Density of states near the Fermi level, outward shift of the neighbours and maximum shift of a host atom of point defects in crystals that contain tin: calculated values

Below are 13 point defects in crystals that contain tin. Their density of states near the Fermi level, outward shift of the neighbours and maximum shift of a host atom were computed at the PBE level with GPAW 26.7.0.

```
crystal     crystal structure                                             defect  DOS within 0.4 eV of the Fermi level (states/eV per atom)  mean outward shift of neighbours (Å)  max. shift of a host atom (Å)
Si3Ge3SnC                 R3m                 Si-on-C antisite, cell of 32 atoms                                                      0.053                                  0.36                          0.358
Ge7Sn                    Pmm2                Ge-on-Sn antisite, cell of 32 atoms                                                      0.057                                 −0.13                          0.127
SiGe2Sn                   R3m                Ge-on-Si antisite, cell of 28 atoms                                                      0.081                                  0.05                          0.052
Si2Ge3Sn                 P3m1  Ge-on-Si antisite (site 2 of 2), cell of 24 atoms                                                      0.082                                  0.04                          0.047
Ge3Sn                  P6_3mc                Ge-on-Sn antisite, cell of 32 atoms                                                      0.098                                 −0.11                          0.125
Si4Ge4SnC                  Cm  Si-on-Ge antisite (site 2 of 4), cell of 30 atoms                                                      0.108                                 −0.04                          0.047
Mg2Sn            antifluorite                Sn-on-Mg antisite, cell of 24 atoms                                                      0.162                                  0.07                          0.067
Si4Ge2SnC3                 Cm         Si vacancy (site 2 of 4), cell of 29 atoms                                                      0.194                                 −0.02                          2.758
Si6SnC                    R3m                       Sn vacancy, cell of 31 atoms                                                      0.243                                 −0.23                          0.446
Ge2SnPb2C                P3m1                Ge-on-Sn antisite, cell of 24 atoms                                                      0.244                                 −0.15                          0.147
GeSn                     R-3m                       Ge vacancy, cell of 27 atoms                                                      0.290                                 −0.47                          0.675
Li2AgSn               Heusler                       Sn vacancy, cell of 31 atoms                                                      0.338                                 −0.10                          0.142
LiScSn           half-Heusler                       Sc vacancy, cell of 23 atoms                                                      0.398                                 −0.86                          0.863
```

Compare any two crystals in the table. In most cases, the one with the larger outward shift of the neighbours has the lower density of states near the Fermi level. An example against the trend is the Sn-on-Mg antisite in Mg2Sn compared with the Ge-on-Sn antisite in Ge7Sn. With 0.07 Å against −0.13 Å, the Sn-on-Mg antisite in Mg2Sn has the larger outward shift of the neighbours. Its density of states near the Fermi level, however, is higher: 0.162 states/eV per atom against 0.057 states/eV per atom. Next, compare the Si vacancy in Si4Ge2SnC3 with the Ge-on-Sn antisite in Ge3Sn. This comparison also goes against the tendency. The outward shift of the neighbours is −0.02 Å for the Si vacancy in Si4Ge2SnC3 and −0.11 Å for the Ge-on-Sn antisite in Ge3Sn, so the outward shift of the neighbours of the Si vacancy in Si4Ge2SnC3 is larger. The density of states near the Fermi level is 0.194 states/eV per atom for the Si vacancy in Si4Ge2SnC3 and 0.098 states/eV per atom for the Ge-on-Sn antisite in Ge3Sn. Thus the density of states near the Fermi level of the Si vacancy in Si4Ge2SnC3 is higher than that of the Ge-on-Sn antisite in Ge3Sn. Consider only the 6 crystals that contain silicon. Their mean outward shift of the neighbours comes to 0.03 Å. The remaining crystals give a mean of −0.25 Å.